Below, the interlayer binding energy, mean nearest-neighbour distance and layer spacing are listed for 10 sheets that contain tellurium. These values were obtained from calculations with PET-MAD-S 1.6+D3(BJ) in UPET 0.3.1.

| crystal | form | binding energy of the two layers (J/m²) | mean nearest-neighbour distance (Å) | layer spacing (Å) |
|---|---|---|---|---|
| InTe | parallel, Te over Te | 0.1610 | 2.8128 | 9.713 |
| GaInTe2 | parallel, Te over Te | 0.1515 | 2.6832 | 9.480 |
| BiSbTe2Se | parallel, Te over Te | 0.1905 | 3.0083 | 11.186 |
| ScSbTeSe2 | parallel, Te over Sb | 0.4094 | 2.8061 | 9.880 |
| Sb2TeSe2 | turned 180°, Se over Se | 0.3400 | 2.9015 | 9.960 |
| Bi2Te2S | parallel, Te over S | 0.3273 | 3.0124 | 10.141 |
| SbAsTeSe2 | parallel, Se over As | 0.3444 | 2.7710 | 9.746 |
| Sc2Te2Se | parallel, Te over Sc | 0.3233 | 2.7835 | 9.935 |
| BiSbTe3 | parallel, Te over Te | 0.1811 | 3.0498 | 11.569 |
| Ga2TeSe | parallel, Se over a hollow | 0.2842 | 2.4982 | 8.245 |

The largest layer spacing in the table is found for BiSbTe3 (11.569 Å), and the smallest for Ga2TeSe (8.245 Å). Where the layer spacing is larger, the mean nearest-neighbour distance is mostly larger too. An exception is seen with Sc2Te2Se and InTe: Sc2Te2Se has the larger layer spacing (9.935 Å against 9.713 Å), yet its mean nearest-neighbour distance (2.7835 Å) is smaller than that of InTe (2.8128 Å). Averaged over the 3 crystals that contain bismuth, the layer spacing comes to 10.965 Å. The other crystals give a mean of 9.566 Å.